Crystals with the fluorite structure compared by formation energy and lattice parameter a

Below are 17 crystals with the fluorite structure. The formation energy and lattice parameter a shown for them are PBE results from Quantum ESPRESSO.

<table>
<tr><th>crystal</th><th>formation energy (eV/atom)</th><th>a (Å)</th></tr>
<tr><td>HfSe2</td><td>−0.9484</td><td>6.558</td></tr>
<tr><td>ZrH2</td><td>−0.5799</td><td>4.806</td></tr>
<tr><td>SrBr2</td><td>−2.2384</td><td>7.448</td></tr>
<tr><td>WSi2</td><td>0.5208</td><td>5.887</td></tr>
<tr><td>SnO2</td><td>−1.3233</td><td>5.150</td></tr>
<tr><td>IrMo2</td><td>0.5620</td><td>6.020</td></tr>
<tr><td>SiO2</td><td>−1.5103</td><td>4.584</td></tr>
<tr><td>RuMo2</td><td>0.7226</td><td>5.969</td></tr>
<tr><td>CoCu2</td><td>0.6800</td><td>5.519</td></tr>
<tr><td>MgO2</td><td>−1.0439</td><td>4.965</td></tr>
<tr><td>SrH2</td><td>−0.5218</td><td>5.867</td></tr>
<tr><td>ScBr2</td><td>−1.2872</td><td>6.807</td></tr>
<tr><td>TiH2</td><td>−0.4924</td><td>4.419</td></tr>
<tr><td>HfH2</td><td>−0.4787</td><td>4.726</td></tr>
<tr><td>CuMo2</td><td>0.9439</td><td>5.798</td></tr>
<tr><td>CrSi2</td><td>0.1777</td><td>5.681</td></tr>
<tr><td>SiGe2</td><td>0.3922</td><td>6.219</td></tr>
</table>

CuMo2 has the highest formation energy here, 0.9439 eV/atom. SrBr2 has the lowest, −2.2384 eV/atom. Sorting by formation energy does not sort the lattice parameter a. The two look unrelated in this set of crystals. Take the 3 crystals that contain molybdenum as one group. Their formation energy averages 0.7428 eV/atom. Everything else averages −0.6181 eV/atom.